# Crystals that contain lanthanum: band gap and effective hole mass

The table below lists 16 crystals that contain lanthanum with their band gap and effective hole mass, all calculated with PBE in CP2K. All geometries come from an earlier relaxation with r2SCAN.

| crystal | band gap (eV) | hole mass (mₑ) |
|---|---|---|
| La2TiFeO6 (Amm2) | 0.84 | 3.376 |
| LaTaPb2O6 (C2/m) | 1.89 | 0.900 |
| LaYMgO4 (I4mm) | 2.75 | 1.677 |
| LaSc5Al2O12 (Cm) | 3.87 | 2.206 |
| LaNbO4 (P-4m2) | 1.34 | 6.217 |
| LaLu2AlO6 (R3) | 3.90 | 2.518 |
| NaLaHf2O6 (Amm2) | 3.71 | 1.382 |
| LaAl2Bi5O12 (Cm) | 2.48 | 2.137 |
| LaLuAl2O6 (I-42m) | 3.78 | 1.073 |
| La2YTaO7 (Cmmm) | 3.29 | 1.912 |
| LaMgScO4 (I4mm) | 2.70 | 2.375 |
| La2YAl3O9 (P-3m1) | 3.15 | 0.819 |
| NaLaHf2O6 (I-42m) | 4.08 | 1.247 |
| NaLaHf2O6 (Imm2) | 4.06 | 1.935 |
| La2ScTaO7 (Cmmm) | 2.75 | 1.268 |
| LaMgAlO4 (I4mm) | 2.36 | 1.771 |

The extremes of the band gap are NaLaHf2O6 (I-42m) at 4.08 eV and La2TiFeO6 at 0.84 eV. The effective hole mass does not follow the band gap in any clear way across these crystals. For the 3 crystals that contain sodium, the mean band gap comes to 3.95 eV, compared with 2.70 eV for all other entries. Measured band gaps are usually larger than those calculated with PBE.